The table below lists lattice parameter c and Fermi velocity for 10 crystals with the hcp structure. These are calculated values, obtained with r2SCAN using VASP.

| crystal | c (Å) | mean Fermi velocity (×10⁵ m/s) |
|---|---|---|
| K | 7.91 | 8.5 |
| Os | 4.32 | 8.2 |
| Gd | 5.90 | 4.2 |
| Ce | 6.00 | 2.8 |
| Mo | 4.93 | 5.5 |
| Tm | 5.84 | 0.9 |
| Tl | 5.54 | 11.3 |
| Re | 4.46 | 5.7 |
| Cs | 9.09 | 6.1 |
| Rb | 8.50 | 7.7 |

In this table there is no clear relation between the lattice parameter c and the Fermi velocity. The highest Fermi velocity in the table belongs to Tl (11.3 ×10⁵ m/s), and the lowest to Tm (0.9 ×10⁵ m/s).